## Work function and density of states near the Fermi level for films with (001) faces

For 13 films with (001) faces, the work function and density of states near the Fermi level were calculated with WC in Quantum ESPRESSO. The values are given below. Relaxation of the structures had been done with PBE in advance.

\begin{tabular}{lrrrr}
\hline
crystal & crystal structure & film & work function (eV) & DOS within 0.2 eV of the Fermi level (states/eV per atom) \\
\hline
HfC(001) & rock salt & 11.6 Å & 4.27 & 0.148 \\
ZnNiO2(001) & – & 8 Å, Zn at the surface & 3.94 & 0.210 \\
MgNiO2(001) & – & 8 Å, Mg at the surface & 3.37 & 0.213 \\
NiSi(001) & P2\_13 & 9.0 Å & 4.79 & 0.336 \\
TiN(001) & rock salt & 6.4 Å & 2.96 & 0.399 \\
Al2Ga(001) & – & 9 Å, Al at the surface & 4.03 & 0.442 \\
CdNiO2(001) & – & 8 Å, Cd at the surface & 4.01 & 0.470 \\
AlGaSn(001) & – & 9 Å, Sn at the surface & 4.11 & 0.514 \\
LaNiSi2(001) & Cmcm & 8.2 Å & 3.84 & 0.621 \\
WMo2(001) & Fmmm & 20.2 Å & 4.61 & 0.732 \\
TiGe2(001) & Fddd & 11.0 Å & 4.17 & 0.757 \\
Ti2N(001) & rutile & 9.1 Å & 3.21 & 0.890 \\
Rh(001) & fcc & 17.2 Å & 5.20 & 1.475 \\
\hline
\end{tabular}

The highest density of states near the Fermi level in the table is found for Rh(001) (1.475 states/eV per atom), the lowest for HfC(001) (0.148 states/eV per atom). The work function does not follow the density of states near the Fermi level in any clear way here. Mean density of states near the Fermi level: 0.298 states/eV per atom for the 3 crystals that contain oxygen, 0.631 states/eV per atom for all others.